**Crystals that contain silver: volume per atom and formation energy**

For 12 crystals that contain silver, the volume per atom and formation energy were calculated with revPBE, using GPAW 26.7.0, and the results are collected in the following table.

| crystal | volume per atom (Å³) | formation energy (eV/atom) |
|---|---|---|
| LiAgO (P4/mmm) | 12.9 | −0.8144 |
| NaAgO (P4/mmm) | 17.1 | −0.6478 |
| Y2MgAg2Sn (P3m1) | 24.7 | −0.3703 |
| AlCu2Ag (F-43m) | 14.5 | −0.0595 |
| Ag3Pt (Cu3Au type) | 17.5 | 0.0090 |
| AgPt3 (Cu3Au type) | 16.2 | 0.0309 |
| TiCu2Ag (F-43m) | 15.0 | 0.0681 |
| AgPtMo6 (Pm-3) | 16.0 | 0.1359 |
| NiCu2Ag (F-43m) | 13.5 | 0.1672 |
| AgAuO (P4/mmm) | 17.1 | 0.2944 |
| ZrZnAgC2 (I-4m2) | 19.5 | 0.4093 |
| AgW3 (Fm-3m) | 16.6 | 0.6895 |

Y2MgAg2Sn stands at the upper end of the range, with a volume per atom of 24.7 Å³, and LiAgO at the lower end, with 12.9 Å³. The table offers no clear connection between the formation energy of a crystal and its volume per atom. Of the crystals in the table, 3 contain copper. Their mean volume per atom is 14.3 Å³, while that of the remaining crystals is 17.5 Å³.